### Computed maximum zone-centre phonon frequency without LO shift and formation energy of crystals that contain sulfur

Using UPET and PET-MAD-S 1.6, we determined the maximum zone-centre phonon frequency without LO shift and formation energy of 11 crystals that contain sulfur. The table summarizes these results.

```json
[
  {"crystal": "Zr2HfPb3S9", "structure": "Cmmm", "max. phonon at Γ, no LO shift (cm⁻¹)": 474.9, "formation energy (eV/atom)": -1.19},
  {"crystal": "Zn3As2S2Cl8", "structure": "C2/m", "max. phonon at Γ, no LO shift (cm⁻¹)": 398.9, "formation energy (eV/atom)": -0.84},
  {"crystal": "In2S3", "structure": "R-3c", "max. phonon at Γ, no LO shift (cm⁻¹)": 344.6, "formation energy (eV/atom)": -0.77},
  {"crystal": "Na2LiBi3S6", "structure": "P2/m", "max. phonon at Γ, no LO shift (cm⁻¹)": 315.5, "formation energy (eV/atom)": -0.82},
  {"crystal": "Cd3PbS4", "structure": "R3m", "max. phonon at Γ, no LO shift (cm⁻¹)": 297.8, "formation energy (eV/atom)": -0.72},
  {"crystal": "ZnPbS2", "structure": "Pmmn", "max. phonon at Γ, no LO shift (cm⁻¹)": 288.2, "formation energy (eV/atom)": -0.65},
  {"crystal": "Hg6TeSe2S3", "structure": "P3m1", "max. phonon at Γ, no LO shift (cm⁻¹)": 262.9, "formation energy (eV/atom)": -0.21},
  {"crystal": "GeSn2S3", "structure": "P-3m1", "max. phonon at Γ, no LO shift (cm⁻¹)": 233.0, "formation energy (eV/atom)": -0.33},
  {"crystal": "CdHg3Te3S", "structure": "Pmm2", "max. phonon at Γ, no LO shift (cm⁻¹)": 227.6, "formation energy (eV/atom)": -0.29},
  {"crystal": "HgPb2Te2S", "structure": "P3m1", "max. phonon at Γ, no LO shift (cm⁻¹)": 214.8, "formation energy (eV/atom)": -0.31},
  {"crystal": "CdGe3Te2S2", "structure": "P4/mmm", "max. phonon at Γ, no LO shift (cm⁻¹)": 203.0, "formation energy (eV/atom)": -0.12}
]
```

The data showed a general tendency for the formation energy to be lower where the maximum zone-centre phonon frequency without LO shift was higher. One deviation concerned Hg6TeSe2S3 and HgPb2Te2S. Although Hg6TeSe2S3 had the higher maximum zone-centre phonon frequency without LO shift, with 262.9 cm⁻¹ against 214.8 cm⁻¹, its formation energy (−0.21 eV/atom) was higher than that of HgPb2Te2S (−0.31 eV/atom). Of the crystals listed, CdGe3Te2S2 had the highest formation energy (−0.12 eV/atom) and Zr2HfPb3S9 the lowest (−1.19 eV/atom).